## Calculated density of states near the Fermi level, maximum atomic spin moment and mean nearest-neighbour distance for films with (10-10) faces

In this exercise we look at 16 films with (10-10) faces. Their density of states near the Fermi level, maximum atomic spin moment and mean nearest-neighbour distance were calculated with PBE, using VASP, and are listed in the table.

```
crystal,crystal structure,film,DOS within 0.2 eV of the Fermi level (states/eV per atom),max. spin moment of an atom (μB),mean nearest-neighbour distance (Å)
CrTe(10-10),NiAs type,3.6 Å,0.356,3.744,2.81
CrSe(10-10),NiAs type,13.1 Å,0.461,3.691,2.64
MnBi(10-10),NiAs type,11.2 Å,0.497,3.662,2.82
MnNiTe2(10-10),P-3m1,10.5 Å,0.569,3.798,2.66
MnTe(10-10),NiAs type,7.3 Å,0.598,3.811,2.76
FeSe(10-10),wurtzite,10.1 Å,0.691,2.398,2.35
Al2Co(10-10),P-3m1,9.5 Å,0.727,1.477,2.52
Co4Rh(10-10),–,"11 Å, Rh at the surface",1.030,1.762,2.47
Co(10-10),P6_3/mmc,6.5 Å,1.123,1.802,2.44
Co4Ru(10-10),–,"11 Å, Ru at the surface",1.174,1.703,2.48
CoPt(10-10),R-3m,6.2 Å,1.304,1.978,2.51
Co2Pd(10-10),P6_3/mmc,10.9 Å,1.316,2.020,2.43
CoRh(10-10),NiAs type,6.9 Å,1.405,1.921,2.52
Ni3Au(10-10),–,"9 Å, Au at the surface",1.602,0.672,2.47
NiPd(10-10),P-3m1,9.3 Å,1.629,0.826,2.49
Ni2Pd(10-10),CdI2 type,4.6 Å,1.787,0.877,2.43
```

The density of states near the Fermi level ranges from 0.356 states/eV per atom for CrTe(10-10) to 1.787 states/eV per atom for Ni2Pd(10-10). A larger maximum atomic spin moment mostly goes with a lower density of states near the Fermi level in this table.

Co2Pd(10-10) goes against this tendency. Its maximum atomic spin moment is larger than that of Al2Co(10-10) (2.020 μB against 1.477 μB), yet its density of states near the Fermi level, 1.316 states/eV per atom, is higher than the 0.727 states/eV per atom of Al2Co(10-10). Averaged over the 3 crystals that contain palladium, the density of states near the Fermi level is 1.577 states/eV per atom, compared with 0.887 states/eV per atom for the rest.